This table holds calculated Young's modulus, elastic constant C11 and elastic constant C12 for 8 crystals that contain silicon. The method is GFN1-xTB, and the program is tblite 0.8.0.

```
crystal     structure  Young's modulus (GPa)  C11 (GPa)  C12 (GPa)
Ti3SiC4         P-43m                    119      220.7      148.7
Si3PbC4          P3m1                    269      337.2      108.9
Si4GeSnC4        P3m1                    208      275.5       84.5
Si5Ge2SnC4       P3m1                    150      210.5       68.4
Si3Ge4Sn        P-43m                     84      107.3       58.5
Si3Ge3Sn2        P3m1                     49       85.8       57.5
SiSn           P6_3mc                     55       88.5       55.0
Si2Ge            P3m1                    107      142.6       52.5
```

Crystals with a higher elastic constant C11 mostly have a higher Young's modulus too. Ti3SiC4 and Si5Ge2SnC4 go against this. Ti3SiC4 has the higher elastic constant C11, 220.7 GPa to 210.5 GPa, while its Young's modulus of 119 GPa is lower than the 150 GPa of Si5Ge2SnC4. The Young's modulus ranges from 49 GPa for Si3Ge3Sn2 up to 269 GPa for Si3PbC4. If we group by whether the crystals contain carbon, the 4 that do average 186 GPa in Young's modulus, and the others 74 GPa.